Table of lattice parameter a and Fermi velocity for crystals of the NiAs type

The table below lists the lattice parameter a and Fermi velocity of 7 crystals of the NiAs type, calculated with r2SCAN in VASP 6.6.1.

```
crystal	a (Å)	mean Fermi velocity (×10⁵ m/s)
ThSi	4.221	3.86
CrSb	4.005	4.49
RhTe	4.023	4.96
MnAs	3.746	5.62
MnSb	4.150	5.81
CoAg	2.690	5.84
MnBi	4.296	6.99
```

In terms of lattice parameter a, MnBi comes out on top with 4.296 Å, and CoAg at the bottom with 2.690 Å. The values of Fermi velocity show no clear dependence on lattice parameter a here. The series MnAs 3.746 Å, MnSb 4.150 Å, MnBi 4.296 Å differs only in one element, taken from successive rows of the same group. The lattice parameter a rises steadily along it.